### Calculated minimum direct gap and mean nearest-neighbour distance of crystals of space group C2/m

The values in the table were not taken from experiment but calculated with HSE06 in VASP 6.6.1: they gave the minimum direct gap and mean nearest-neighbour distance of 14 crystals of space group C2/m. The column for mean atomic mass did not come from the calculations. It was worked out from the formula.

```
crystal    minimum direct gap (eV)  mean atomic mass (u)  mean nearest-neighbour distance (Å)
Mg2GeSnO6                     4.28                  33.6                                1.974
CdPb4Te5                      1.41                 157.9                                3.159
Sc5GaN6                       2.45                  31.5                                2.219
ZnPb4Te5                      1.12                 153.2                                3.000
V2Zn2O7                       4.18                  31.3                                1.749
Mg2HgC3N6                     3.00                  30.8                                1.488
AlWO4                         2.42                  45.8                                1.898
KTlO                          2.58                  86.5                                2.449
LaAlAu2O4                     2.52                  78.0                                1.997
Nb2O5                         4.51                  38.0                                1.843
Ba2LaTaO6                     5.20                  69.1                                2.176
ZrHf2TiO8                     4.18                  52.0                                2.008
Cd2HgC3N6                     2.72                  45.5                                1.521
HgPb4Te5                      1.04                 166.7                                3.140
```

Reading down the column, we found the largest mean nearest-neighbour distance for CdPb4Te5 (3.159 Å) and the smallest mean nearest-neighbour distance for Mg2HgC3N6 (1.488 Å). As a rule, though not without exceptions, the crystals with the higher mean atomic mass were also those with the larger mean nearest-neighbour distance.

For AlWO4 compared with Sc5GaN6, the tendency was reversed. The mean atomic mass was 45.8 u against 31.5 u, while the mean nearest-neighbour distance was 1.898 Å against 2.219 Å, so AlWO4 had the higher mean atomic mass and still the smaller mean nearest-neighbour distance. With only one element exchanged for its heavier group partner at each step, the mean nearest-neighbour distance did not move consistently: ZnPb4Te5 3.000 Å, CdPb4Te5 3.159 Å, HgPb4Te5 3.140 Å.